VASP calculations at the LDA level gave the band gap and electron affinity of the 8 films with (10-10) faces listed here. Structure relaxation was done separately, with r2SCAN.

| crystal | crystal structure | film | band gap (eV) | electron affinity (eV) |
|---|---|---|---|---|
| ZrHfC2(10-10) | R-3m | 3.8 Å | 0.3 | 3.6 |
| SiGe(10-10) | wurtzite | 16.9 Å, H-capped | 0.5 | 3.8 |
| Ga6SbAs5(10-10) | P31m | 18.2 Å | 0.6 | 4.4 |
| GeSn(10-10) | wurtzite | 7.5 Å, H-capped | 0.7 | 3.9 |
| ZnPbSeS(10-10) | P6_3mc | 10.2 Å | 1.1 | 4.3 |
| CdS(10-10) | wurtzite | 10.7 Å | 1.3 | 4.8 |
| LiAgCl2(10-10) | R-3m | 8.6 Å | 1.8 | 4.3 |
| CsCdBr3(10-10) | P6_3/mmc | 13.2 Å | 2.8 | 3.1 |

No clear trend links band gap and electron affinity across these crystals. The largest band gap belongs to CsCdBr3(10-10), the smallest to ZrHfC2(10-10).